Bulk modulus, Poisson's ratio and density of crystals of two elements: calculated values

This table holds calculated bulk modulus, Poisson's ratio and density for 6 crystals of two elements. The calculations used SevenNet-l3i5 and were run in SevenNet.

```
crystal,structure,bulk modulus (GPa),Poisson's ratio,density (g/cm³)
Co2Ir,P-3m1,269,0.3175,13.864
ZnO,rock salt,172,0.3434,6.622
Mo3Si,Pm-3n,265,0.3702,8.807
Al5Ni,P4/mmm,105,0.3773,3.627
LuAu,CsCl type,96,0.3969,14.001
W2Mo5,C2/m,282,0.4081,12.555
```

The Poisson's ratio does not follow the bulk modulus in any clear way here.